# Worked example with single layers and their mean nearest-neighbour distance and band gap

In this example we computed the mean nearest-neighbour distance and band gap of 10 single layers. Every calculation used GFN1-xTB and was run in tblite 0.8.0.

| crystal | mean nearest-neighbour distance (Å) | band gap (eV) |
|---|---|---|
| Nb3WSe4S4 | 2.441 | 0.0 |
| TaNb2MoSe4S4 | 2.461 | 0.0 |
| ZrHfPt2Se8 | 2.588 | 0.5 |
| TiW2SeS5 | 2.392 | 0.2 |
| Ti3Se5S | 2.417 | 0.0 |
| NbW2Se3S3 | 2.446 | 0.0 |
| Nb2ReMoSeS7 | 2.425 | 0.0 |
| GeSiC2 | 1.843 | 2.5 |
| Zr3SnS8 | 2.511 | 0.5 |
| Zr2PtSe2S4 | 2.520 | 0.8 |

In this set of crystals, the band gap told us little about the mean nearest-neighbour distance. We saw no clear pattern between them.